### Worked example: mean nearest-neighbour distance and surface energy of films with (100) faces

The mean nearest-neighbour distance and surface energy of 8 films with (100) faces appear in the table that follows. They come from calculations with r2SCAN, carried out in the unnamed code.

| crystal | crystal structure | film | mean nearest-neighbour distance (Å) | surface energy (J/m²) |
|---|---|---|---|---|
| MgAg2GeTe4(100) | I-42m | 6.3 Å | 2.650 | 0.198 |
| Au9HgSn2(100) | C2 | 13.1 Å | 2.799 | 0.506 |
| Al2Ga3Sb4As(100) | Imm2 | 6.4 Å | 2.596 | 0.643 |
| GaAlAs2(100) | Pmn2_1 | 12.2 Å | 2.437 | 0.790 |
| ZrO2(100) | P4_2/nmc | 7.2 Å | 2.016 | 1.195 |
| Sc2AlSi2(100) | P4/mbm | 9.8 Å | 2.554 | 1.547 |
| Ti2BC(100) | P2_1/m | 13.1 Å | 2.012 | 1.717 |
| TiSi(100) | Pnma | 9.8 Å | 2.451 | 2.471 |

As a general tendency, where the surface energy is higher, the mean nearest-neighbour distance is smaller. This does not hold for every pair. Although the surface energy of Sc2AlSi2(100) (1.547 J/m²) is higher than that of GaAlAs2(100) (0.790 J/m²), the mean nearest-neighbour distance of Sc2AlSi2(100) is larger: 2.554 Å against 2.437 Å. A further case runs against the trend. For TiSi(100) the surface energy is 2.471 J/m² and for ZrO2(100) it is 1.195 J/m², so TiSi(100) has the higher surface energy. Even so, the mean nearest-neighbour distance of TiSi(100), 2.451 Å, is larger than the 2.016 Å of ZrO2(100).